Table of effective hole mass, mean nearest-neighbour distance and effective electron mass: crystals that contain arsenic

Below are the effective hole mass, mean nearest-neighbour distance and effective electron mass of 11 crystals that contain arsenic, as calculated using vdW-DF-C09 in SIESTA.

<table>
<tr><th>crystal</th><th>structure</th><th>hole mass (mₑ)</th><th>mean nearest-neighbour distance (Å)</th><th>electron mass (mₑ)</th></tr>
<tr><td>Al7InAs3P5</td><td>Cm</td><td>0.30</td><td>2.4108</td><td>0.34</td></tr>
<tr><td>AlIn2AsP2</td><td>I-4m2</td><td>0.16</td><td>2.4998</td><td>0.08</td></tr>
<tr><td>Ga5As2P3</td><td>R3m</td><td>0.15</td><td>2.3991</td><td>0.07</td></tr>
<tr><td>Ge2As2Te4S</td><td>R3m</td><td>0.23</td><td>2.7998</td><td>0.17</td></tr>
<tr><td>Ga7InAs3P5</td><td>Cm</td><td>0.14</td><td>2.4060</td><td>0.06</td></tr>
<tr><td>Al4Cu2AsPSe4</td><td>C222</td><td>0.40</td><td>2.4087</td><td>0.19</td></tr>
<tr><td>Al5As2P3</td><td>R3m</td><td>0.35</td><td>2.4058</td><td>0.33</td></tr>
<tr><td>Al6AsP5</td><td>P3m1</td><td>0.40</td><td>2.3963</td><td>0.35</td></tr>
<tr><td>Al7As3P4</td><td>R3m</td><td>0.38</td><td>2.4105</td><td>0.34</td></tr>
<tr><td>Al2CuAsSe2</td><td>I-4m2</td><td>0.34</td><td>2.4382</td><td>0.14</td></tr>
<tr><td>BaMnAsCl</td><td>Cm</td><td>1.14</td><td>2.6149</td><td>0.95</td></tr>
</table>

In this table there is no clear relationship between effective electron mass and mean nearest-neighbour distance. For mean nearest-neighbour distance, the extremes are Ge2As2Te4S at 2.7998 Å and Al6AsP5 at 2.3963 Å, the former being the largest and the latter the smallest in the table.